Calculated distance to the site's neighbours and change in volume per atom for tellurium-doped crystals

Below you'll find distance to the site's neighbours and change in volume per atom for 9 tellurium-doped crystals. These are calculated values (PBEsol, run in VASP 6.6.1).

| crystal | crystal structure | defect | mean distance to neighbours (Å) | change in volume (%) |
|---|---|---|---|---|
| Cu4ICl3 | R3m | Te-doped, −1% biaxial strain in the (111) plane, cell of 32 atoms | 2.4427 | 0.08 |
| AlP | NiAs type | Te-doped, −0.5% biaxial strain in the (0001) plane, cell of 72 atoms | 2.7220 | 0.76 |
| InSb | zinc blende | Te-doped, cell of 32 atoms | 2.9349 | 1.13 |
| Al4SbAs3 | P-43m | Te-doped, cell of 32 atoms | 2.7178 | 1.31 |
| Pb4SeS3 | Pm-3m | Te-doped, cell of 32 atoms | 3.0625 | 1.35 |
| AlGaIn2Sb4 | Pmm2 | Te-doped, cell of 32 atoms | 2.8498 | 1.37 |
| SnPb2Se3 | P-3m1 | Te-doped, cell of 24 atoms | 3.1410 | 1.64 |
| LaOs4P12 | Im-3 | Te-doped, cell of 34 atoms | 2.5157 | 2.20 |
| GaAlP2 | R3m | Te-doped, cell of 28 atoms | 2.6603 | 2.34 |

There's no clear trend linking the change in volume per atom to the distance to the site's neighbours among these crystals. At the top end for distance to the site's neighbours is Te-doped SnPb2Se3 with 3.1410 Å. At the bottom is Te-doped Cu4ICl3 with 2.4427 Å. The 3 crystals that contain phosphorus have a mean distance to the site's neighbours of 2.6327 Å. The rest come to 2.8581 Å.